### Net spin moment per atom and Fermi velocity, calculated for crystals of space group Fm-3m

For each of 9 crystals of space group Fm-3m, the table gives the net spin moment per atom and Fermi velocity as calculated with PBE in Quantum ESPRESSO 7.5.

| crystal | net moment per atom (μB) | mean Fermi velocity (×10⁵ m/s) |
|---|---|---|
| FePd3 | 1.0 | 3.0 |
| Fe3Si | 1.3 | 2.8 |
| AlFe3 | 1.5 | 2.6 |
| FeNi3 | 1.1 | 2.5 |
| Ru3Si | 0.4 | 2.4 |
| Ni3Pd | 0.6 | 2.2 |
| Ni3Au | 0.4 | 2.1 |
| Ni3Ag | 0.4 | 1.8 |
| Mn3Ga | 0.9 | 1.4 |

As a tendency, a larger net spin moment per atom goes with a higher Fermi velocity. For Mn3Ga and Ru3Si the order is different: Mn3Ga has the larger net spin moment per atom (0.9 μB versus 0.4 μB), while its Fermi velocity (1.4 ×10⁵ m/s) is lower than that of Ru3Si (2.4 ×10⁵ m/s). A further exception is AlFe3 against FePd3. AlFe3 has the larger net spin moment per atom (1.5 μB against 1.0 μB), yet its Fermi velocity, at 2.6 ×10⁵ m/s, is lower than the 3.0 ×10⁵ m/s of FePd3. Averaged over the 4 crystals that contain iron, the net spin moment per atom is 1.2 μB. The remaining crystals average 0.5 μB.